## Films that contain titanium and their calculated net spin moment per atom and mean nearest-neighbour distance

We consider 8 films that contain titanium. Their net spin moment per atom and mean nearest-neighbour distance, given in the table, are results of PBE calculations carried out in GPAW 26.7.0.

```
crystal	crystal structure	film	net moment per atom (μB)	mean nearest-neighbour distance (Å)
KTiS2(11-20)	R-3m	5.5 Å	0.08	2.5748
TiVO4(100)	I-4m2	3.8 Å	0.15	1.8203
HfTi2TaSi4(010)	–	10 Å, Ta at the surface	0.04	2.5051
TiPtSi2(010)	–	7 Å, Ti at the surface	0.05	2.4601
Ti2Fe(001)	–	12 Å, Fe at the surface	0.67	2.6546
TiCrO4(010)	Cmmm	9.7 Å	0.33	1.8891
Ti2CrN3(10-10)	P-3m1	10.4 Å	0.25	1.9792
Ti3Ag(111)	Cu3Au type	7.1 Å	0.18	2.8609
```

No clear tendency links the net spin moment per atom with the mean nearest-neighbour distance in this set of crystals. The net spin moment per atom is largest for Ti2Fe(001), which reaches 0.67 μB, and smallest for HfTi2TaSi4(010), which has 0.04 μB.